**Substitution energy, change in volume per atom and distance to the site's neighbours for point defects in crystals that contain sulfur**

The table below gives the substitution energy, change in volume per atom and distance to the site's neighbours of 19 point defects in crystals that contain sulfur, which I calculated with rev-vdW-DF2 in VASP 6.6.1.

| crystal | crystal structure | defect | substitution energy (eV) | change in volume (%) | mean distance to neighbours (Å) |
|---|---|---|---|---|---|
| TiPtS4 | P-3m1 | Fe-doped, cell of 24 atoms | 3.6 | -2.66 | 2.3492 |
| NbWS4 | P-6m2 | Fe-doped, cell of 24 atoms | 1.5 | -2.43 | 2.3306 |
| GeSb2Te2S2 | R3m | Mg-doped, cell of 28 atoms | -1.8 | -2.01 | 2.8187 |
| W2Se3S | P3m1 | N-doped, cell of 24 atoms | 0.9 | -1.61 | 2.0166 |
| TaMoSe3S | P3m1 | N-doped, cell of 24 atoms | 2.0 | -0.93 | 2.0159 |
| Pt5Se7S3 | P3m1 | As-doped, cell of 45 atoms | 0.1 | -0.74 | 2.4989 |
| ZrSnSeS3 | P3m1 | Br-doped, cell of 24 atoms | -0.6 | -0.29 | 2.8028 |
| SiSn2S4 | P2_1/c | Au-doped, cell of 28 atoms | 2.4 | 0.04 | 2.4770 |
| Ga3InS4 | P3m1 | As-doped, cell of 32 atoms | 1.8 | 0.12 | 2.4119 |
| NbWTe2S2 | P-6m2 | Re-doped, cell of 24 atoms | 1.6 | 0.36 | 2.4316 |
| W2TeSe2S | P3m1 | Br-doped, cell of 24 atoms | 1.3 | 0.40 | 2.6799 |
| Mo2Te2SeS | P3m1 | Ta-doped, cell of 24 atoms | -0.6 | 0.61 | 2.6151 |
| WS2 | P6_3/mmc | Ir-doped, cell of 24 atoms | 3.9 | 0.62 | 2.4577 |
| WMoTe2S2 | P3m1 | Ta-doped, cell of 24 atoms | -1.0 | 0.65 | 2.6107 |
| TaReMo2S8 | Pmm2 | Cl-doped, cell of 24 atoms | -0.3 | 0.69 | 2.4956 |
| SnS2 | CdI2 type | Bi-doped, cell of 27 atoms | 1.3 | 1.20 | 2.7283 |
| TiS3 | P2_1/m | Hf-doped, cell of 32 atoms | -0.7 | 1.39 | 2.5987 |
| As4SeS | P3m1 | Br-doped, cell of 36 atoms | -1.0 | 1.58 | 2.9173 |
| TiMoTe2S2 | P3m1 | In-doped, cell of 24 atoms | 3.0 | 2.01 | 2.5313 |

The distance to the site's neighbours is largest for Br-doped As4SeS and smallest for N-doped TaMoSe3S. Where the substitution energy is higher, the distance to the site's neighbours tends to be smaller. The tendency does not hold for In-doped TiMoTe2S2 and N-doped W2Se3S. Although In-doped TiMoTe2S2 has the higher substitution energy, 3.0 eV compared with 0.9 eV, its distance to the site's neighbours of 2.5313 Å is larger than the 2.0166 Å of N-doped W2Se3S.